**Calculated formation energy, minimum optical phonon frequency, maximum zone-centre phonon frequency without LO shift and volume per atom for crystals that contain nickel**

The following table gives the formation energy, minimum optical phonon frequency, maximum zone-centre phonon frequency without LO shift and volume per atom for 11 crystals that contain nickel. The values are results of SevenNet-0 calculations run in SevenNet 0.13.0.

| crystal | structure | formation energy (eV/atom) | min. optical phonon at Γ (cm⁻¹) | max. phonon at Γ, no LO shift (cm⁻¹) | volume per atom (Å³) |
|---|---|---|---|---|---|
| MnCoNi6 | P4/mmm | 0.0068 | 132 | 284 | 11.033 |
| ScMnNi2P2 | Pmn2_1 | -0.9004 | 105 | 357 | 12.768 |
| NiPd | Pmmn | 0.0627 | 91 | 215 | 13.284 |
| ZnAl3FeNi3 | P4mm | -0.5025 | 90 | 332 | 11.955 |
| ScGa2Ni2 | I4/mmm | -0.5020 | 63 | 276 | 15.300 |
| Ni3Sn3Bi | Cm | -0.1861 | 61 | 191 | 19.005 |
| NiAuPd4Sn2 | Pmmm | -0.3663 | 46 | 163 | 16.435 |
| NiPtIr2Ge4 | Pm | -0.4037 | 45 | 218 | 15.677 |
| MnFe2Ni2Pt3 | Pmm2 | -0.1139 | 42 | 199 | 13.255 |
| Ni2RuSi6 | P-3m1 | -0.4031 | 40 | 360 | 13.954 |
| FeCoNi2B2 | Fmm2 | -0.3021 | -240 | 541 | 8.822 |

The largest volume per atom in the table belongs to Ni3Sn3Bi (19.005 Å³), whereas the smallest volume per atom is found for FeCoNi2B2 (8.822 Å³). In general, the maximum zone-centre phonon frequency without LO shift is lower where the volume per atom is larger. The trend does not hold for all pairs. The volume per atom of ScGa2Ni2 is larger than that of MnFe2Ni2Pt3 (15.300 Å³ against 13.255 Å³), but its maximum zone-centre phonon frequency without LO shift is higher (276 cm⁻¹ against 199 cm⁻¹). The comparison between Ni2RuSi6 and MnCoNi6 yields an additional exception, since Ni2RuSi6 combines the larger volume per atom (13.954 Å³ versus 11.033 Å³) with a maximum zone-centre phonon frequency without LO shift that is higher than that of MnCoNi6 (360 cm⁻¹ versus 284 cm⁻¹). Taken as a group, the 3 crystals that contain iron have a mean volume per atom of 11.344 Å³, against 14.682 Å³ for the rest of the table.

In the phonon table above, a negative frequency denotes an imaginary mode, which indicates that the structure is not stable in this form. These calculations do not establish that each of the crystals can be prepared, and some have so far been described only on paper.